# Density of states near the Fermi level, volume per atom, formation energy and density in a set of crystals that contain nickel

What follows is a table of 10 crystals that contain nickel with their density of states near the Fermi level, volume per atom, formation energy and density. None of the values is measured. All were calculated at the PBEsol level using VASP.

```
crystal      structure  DOS within 0.2 eV of the Fermi level (states/eV per atom)  volume per atom (Å³)  formation energy (eV/atom)  density (g/cm³)
In5Ni2Ag2Bi       P3m1                                                      0.470                20.613                     −0.0112             8.99
NiCu2Ag3Bi2        R3m                                                      0.318                17.395                      0.2031            11.07
NiRuW4            R-3m                                                      1.007                16.496                      0.8245            15.02
ZnNi2Pb        Heusler                                                      0.545                14.161                      0.0682            11.43
TiNiSiGe            Pm                                                      0.598                13.931                     −0.4557             6.18
ThNi5           P6/mmm                                                      1.082                13.469                     −0.4108            10.80
MnNi4Pd2Pt        P4mm                                                      1.458                12.352                     −0.0417            11.72
Fe2Co5Ni        P4/mmm                                                      1.112                10.559                      0.0330             9.14
Co7Ni2           P-31m                                                      1.022                10.358                      0.0072             9.44
Li2NiCuO4         P2/m                                                      0.150                 8.509                     −1.2829             4.88
```

Of all the crystals listed, NiRuW4 has the highest density (15.02 g/cm³) and Li2NiCuO4 the lowest (4.88 g/cm³). As a rule, though not a strict one, the crystals with a higher density are also those with a higher formation energy. One exception is MnNi4Pd2Pt compared with Fe2Co5Ni. Although the density of MnNi4Pd2Pt is higher, at 11.72 g/cm³ against 9.14 g/cm³, its formation energy of −0.0417 eV/atom is lower than the 0.0330 eV/atom of Fe2Co5Ni. A second exception concerns ThNi5 and In5Ni2Ag2Bi. ThNi5 has the higher density, 10.80 g/cm³ against 8.99 g/cm³, yet its formation energy is lower than that of In5Ni2Ag2Bi, −0.4108 eV/atom against −0.0112 eV/atom.